## Calculated band gaps for crystals of four elements

Below you'll find band gaps for 6 crystals of four elements. These are calculated values (HSEsol, run in VASP 6.6.1). For the geometries, I used structures that had already been relaxed with r2SCAN, a different method. The mean atomic mass isn't a calculated result. It follows directly from the formula.

<table>
<tr><th>crystal</th><th>band gap (eV)</th><th>mean atomic mass (u)</th></tr>
<tr><td>TaNb3As2P2 (Pmm2)</td><td>0.000</td><td>83.93</td></tr>
<tr><td>TiTaMoC3 (P3m1)</td><td>0.000</td><td>60.13</td></tr>
<tr><td>Ge2Bi2Te4Se (Cm)</td><td>0.202</td><td>128.07</td></tr>
<tr><td>YSc2In2N5 (I4mm)</td><td>1.640</td><td>47.85</td></tr>
<tr><td>NaLaHf2O6 (P4/mmm)</td><td>5.024</td><td>61.49</td></tr>
<tr><td>Ba2TaInO6 (Fm-3m)</td><td>5.772</td><td>66.64</td></tr>
</table>

Comparing the band gap with the mean atomic mass across the table, there is no clear pattern.